### Table of volume per atom, elastic constant C12 and elastic constant C33 for crystals of space group R3m

Calculations with PBEsol in the unnamed plane-wave code gave volume per atom, elastic constant C12 and elastic constant C33 for 10 crystals of space group R3m, as tabulated below.

| crystal | volume per atom (Å³) | C12 (GPa) | C33 (GPa) |
|---|---|---|---|
| GaInBiAs | 30.10 | 34.48 | 87 |
| LiScNCl | 13.78 | 60.91 | 98 |
| SrZrO2 | 18.70 | 94.43 | 99 |
| Zn2CdHgSe4 | 25.33 | 41.34 | 101 |
| MgZn4O5 | 11.79 | 111.70 | 227 |
| GaBP2 | 15.63 | 51.49 | 282 |
| B7Sb2As2P3 | 13.86 | 55.75 | 340 |
| TiMoN2 | 11.74 | 209.77 | 403 |
| WGeC2 | 12.39 | 123.89 | 418 |
| TaWMoC2 | 11.83 | 181.26 | 486 |

TaWMoC2 has the highest elastic constant C33, 486 GPa, and GaInBiAs the lowest, 87 GPa. In most pairs of crystals, the one with the higher elastic constant C12 also has the higher elastic constant C33.

Compare SrZrO2 and GaBP2: SrZrO2 has the higher elastic constant C12 (94.43 GPa, 51.49 GPa), yet its elastic constant C33 of 99 GPa is lower than that of GaBP2, 282 GPa. LiScNCl and Zn2CdHgSe4 also break the tendency. LiScNCl has the higher elastic constant C12 of the two, 60.91 GPa against 41.34 GPa, but its elastic constant C33 of 98 GPa is lower than the 101 GPa of Zn2CdHgSe4.